The table lists bulk modulus and Young's modulus for 12 crystals that contain phosphorus, calculated with PET-OMat-S in UPET. The mean atomic mass follows directly from the formula and is not a calculated value.

```
crystal	structure	bulk modulus (GPa)	Young's modulus (GPa)	mean atomic mass (u)
In4BiSbP2	Pmm2	41.75	50.96	106.5
NiReP	P-62m	256.06	267.73	92.0
Ta2Nb2WP5	R-3m	163.34	152.24	88.6
Ga3In3SbAs4P	Pm	52.02	73.04	83.8
In5AsP3N	Imm2	62.80	82.62	75.6
Ca2AgAuP2	P-6m2	68.10	86.02	74.5
AlIn2SbP2	I4mm	56.13	71.26	73.4
Zn2Ge2As3P	C2	61.82	98.95	66.5
MnMoP2	P-3m1	164.64	260.71	53.2
GaBAsP	Pmm2	98.45	158.87	46.6
Al4As3P	P6_3mc	69.07	104.54	45.5
Al8As5P3	Amm2	72.22	104.98	42.7
```

The Young's modulus is highest for NiReP and lowest for In4BiSbP2, at 267.73 GPa and 50.96 GPa. The bulk modulus and the Young's modulus tend to rise together, with some exceptions. The comparison between Ta2Nb2WP5 and GaBAsP breaks the pattern. The bulk modulus is 163.34 GPa for Ta2Nb2WP5 and 98.45 GPa for GaBAsP, but the Young's modulus of Ta2Nb2WP5, 152.24 GPa, is lower than the 158.87 GPa found for GaBAsP.